# Density and mean nearest-neighbour distance of crystals of space group Im-3m

I ran PET-OMAD-S calculations in UPET 0.3.1 for 8 crystals of space group Im-3m. The table gives their density and mean nearest-neighbour distance. The mean atomic mass was not calculated. It is read off from the formula of each crystal.

| crystal | density (g/cm³) | mean atomic mass (u) | mean nearest-neighbour distance (Å) |
|---|---|---|---|
| YAl4Ni3 | 5.240 | 47 | 2.677 |
| Li3W4O12 | 6.906 | 50 | 2.045 |
| Na3W4O12 | 7.181 | 52 | 2.053 |
| K3W4O12 | 7.354 | 55 | 2.072 |
| Al4Rh3Ir | 9.600 | 76 | 2.576 |
| InSb7 | 7.747 | 121 | 3.229 |
| Nb3Au5 | 15.102 | 158 | 2.826 |
| SrCa3Pb12 | 9.603 | 168 | 3.424 |

Crystals with a higher mean atomic mass mostly have a higher density as well. It is a tendency, not a strict rule. InSb7 is one case that doesn't fit. Its mean atomic mass of 121 u is higher than the 76 u of Al4Rh3Ir. Its density of 7.747 g/cm³ is lower than the 9.600 g/cm³ of Al4Rh3Ir. You might expect InSb7 to be denser, given its heavier atoms. It is not. Its volume per atom is 25.9 Å³, while that of Al4Rh3Ir is 13.2 Å³. Density is mass over that volume, and the larger volume wins out. The density ranges from 5.240 g/cm³ for YAl4Ni3 to 15.102 g/cm³ for Nb3Au5.